For 14 films that contain sulfur, the table gives minimum direct gap, ionisation energy and surface energy as calculated with PBEsol in the unnamed plane-wave code.

```
crystal            crystal structure    film  minimum direct gap (eV)  ionisation energy (eV)  surface energy (J/m²)
Sr2ZnCu2S2O2(100)             I4/mmm   6.0 Å                     0.42                   3.821                  0.853
AgSbS(100)                      Pnma  12.3 Å                     0.56                   4.654                  0.276
PbSbS2Br(100)                   C2/m  20.5 Å                     0.72                   4.970                  0.269
GaInS3(11-20)                    R3c   9.5 Å                     1.09                   6.476                  0.443
Sc2TeS2(010)                    Immm  12.6 Å                     1.13                   5.298                  0.432
CaCu2S2(11-20)                 P-3m1   7.7 Å                     1.26                   3.983                  0.675
Mg2InCuS4(100)                 I-42m   8.4 Å                     1.27                   5.050                  1.136
In3BiS6(010)                  P2_1/m   7.7 Å                     1.36                   6.095                  0.435
Cu2SiS3(100)                  Cmc2_1  16.2 Å                     1.69                   5.117                  0.264
Zn2CdSe2S(11-20)                P3m1   8.1 Å                     1.79                   5.809                  0.401
ZnHgSeS(11-20)                  P3m1   4.0 Å                     2.01                   5.858                  0.194
Zn4CdS5(11-20)                   R3m   7.7 Å                     2.20                   6.050                  0.458
MgZn4S5(100)                    Imm2   7.6 Å                     2.63                   6.143                  0.535
Mg5Se2S3(010)                     Cm   8.2 Å                     2.97                   6.310                  0.563
```

Here the surface energy says little about the ionisation energy.